## Survey of point defects in crystals that contain selenium: maximum gap near the Fermi level and maximum atomic spin moment

Each of the 10 point defects in crystals that contain selenium in the table has its maximum gap near the Fermi level and maximum atomic spin moment from a calculation with r2SCAN+D3(BJ), run in VASP. The structures used here come from an earlier relaxation with PBEsol.

| crystal | crystal structure | defect | max. gap near the Fermi level (eV) | max. spin moment of an atom (μB) |
|---|---|---|---|---|
| Se3S | P3_121 | I-doped, cell of 36 atoms | 0.455 | 0.36 |
| Cd2SeS | R3m | 14.3% Sb | 0.637 | 0.22 |
| Ga2HgSe4 | I-4 | Ga vacancy (site 2 of 2), cell of 34 atoms | 0.747 | 0.14 |
| BeSe | zinc blende | Be-on-Se antisite, cell of 54 atoms | 0.923 | 0.37 |
| K2Se | I4/mmm | Bi-doped, +1.5% biaxial strain in the (001) plane, cell of 24 atoms | 1.254 | 0.35 |
| ZnSe | I-4m2 | H interstitial, +1.2% biaxial strain in the (001) plane, cell of 33 atoms | 1.361 | 0.25 |
| SrMgSe2 | R-3m | 25% Br, −1.5% biaxial strain in the (0001) plane | 1.692 | 0.13 |
| Na6ZnSe4 | P6_3mc | P-doped, cell of 44 atoms | 1.807 | 0.31 |
| CdSeO3 | Pnma | 8.33% N | 2.187 | 0.53 |
| Sr3CaSe4 | Pm-3m | Ag-doped, cell of 32 atoms | 2.267 | 0.17 |

Of all entries, CdSeO3 with 8.33% N shows the largest maximum atomic spin moment and SrMgSe2 with 25% Br the smallest maximum atomic spin moment. For these crystals, the maximum gap near the Fermi level and the maximum atomic spin moment appear unrelated.